For 13 sheets that contain selenium we calculated the layer spacing, mean nearest-neighbour distance and energy above the bulk with MACE-MPA-0+D3(BJ), using MACE 0.3.16, and the results are collected in the following table.

| crystal | form | layer spacing (Å) | mean nearest-neighbour distance (Å) | energy above the bulk (J/m²) |
|---|---|---|---|---|
| SnSe2 | 4 layers | 6.12 | 2.7212 | 0.39 |
| As2Se3 | 2 layers | 6.74 | 2.5355 | 0.35 |
| AlSe | 4 layers | 5.58 | 2.4501 | 0.29 |
| Bi2Se2S | 3 layers | 9.40 | 2.8796 | 0.37 |
| Bi4Se3S3 | 2 layers | 9.38 | 2.8158 | 0.34 |
| Sb4Se3S3 | 2 layers | 5.90 | 2.6160 | 0.55 |
| In8Te2Se5S | 2 layers | 8.64 | 2.6645 | 0.30 |
| In2TeSe | 3 layers | 8.68 | 2.7563 | 0.31 |
| WMoSe4 | 3 layers | 6.61 | 2.5301 | 0.51 |
| BiAsTe2Se | 2 layers | 9.80 | 2.9182 | 0.43 |
| Sb4Te5Se | 3 layers | 9.89 | 3.0022 | 0.48 |
| Bi2Se3 | 3 layers | 9.52 | 2.9051 | 0.37 |
| BiSbSe3 | 3 layers | 9.44 | 2.8641 | 0.36 |

As a rule of thumb for this table, the mean nearest-neighbour distance is larger in crystals whose layer spacing is larger. The tendency does not hold everywhere. Compare As2Se3 and SnSe2: the layer spacing is 6.74 Å for As2Se3 and 6.12 Å for SnSe2, while the mean nearest-neighbour distance is 2.5355 Å for As2Se3 and 2.7212 Å for SnSe2, so the mean nearest-neighbour distance of As2Se3 is smaller. We find a further case in WMoSe4 and Sb4Se3S3. With 6.61 Å, the layer spacing of WMoSe4 is larger than the 5.90 Å of Sb4Se3S3, yet the mean nearest-neighbour distance of WMoSe4, 2.5301 Å, is smaller than that of Sb4Se3S3, 2.6160 Å. Sb4Te5Se has the largest mean nearest-neighbour distance here, 3.0022 Å, while AlSe has the smallest mean nearest-neighbour distance, 2.4501 Å.